# Elastic constant C44, elastic constant C13, bulk modulus and mean nearest-neighbour distance for a set of crystals of three elements

The elastic constant C44, elastic constant C13, bulk modulus and mean nearest-neighbour distance of 7 crystals of three elements were computed with PBEsol in VASP 6.6.1. The table collects the results.

| crystal | structure | C44 (GPa) | C13 (GPa) | bulk modulus (GPa) | mean nearest-neighbour distance (Å) |
|---|---|---|---|---|---|
| K2AlF5 | P4/mmm | 12.04 | 16 | 29.4 | 2.0553 |
| AlGaS5 | I-4 | 20.72 | 15 | 30.9 | 2.3055 |
| AlGa3S6 | R3 | 27.46 | 55 | 96.6 | 2.3776 |
| Zn3TeSe2 | I-4m2 | 35.10 | 48 | 59.4 | 2.4845 |
| CoNiSi2 | P4/mmm | 71.56 | 196 | 216.2 | 2.3931 |
| Ta2Al3Co | R-3m | 121.89 | 114 | 184.4 | 2.5815 |
| Si2GeC3 | P3m1 | 152.58 | 59 | 209.3 | 1.8962 |

In general, a higher elastic constant C44 goes with a higher bulk modulus, with some exceptions. For Zn3TeSe2 and AlGa3S6 the order is not as expected. Zn3TeSe2 has a higher elastic constant C44 (35.10 GPa against 27.46 GPa) and a lower bulk modulus (59.4 GPa against 96.6 GPa). The highest elastic constant C44 in the table is that of Si2GeC3, 152.58 GPa. The lowest is that of K2AlF5, 12.04 GPa.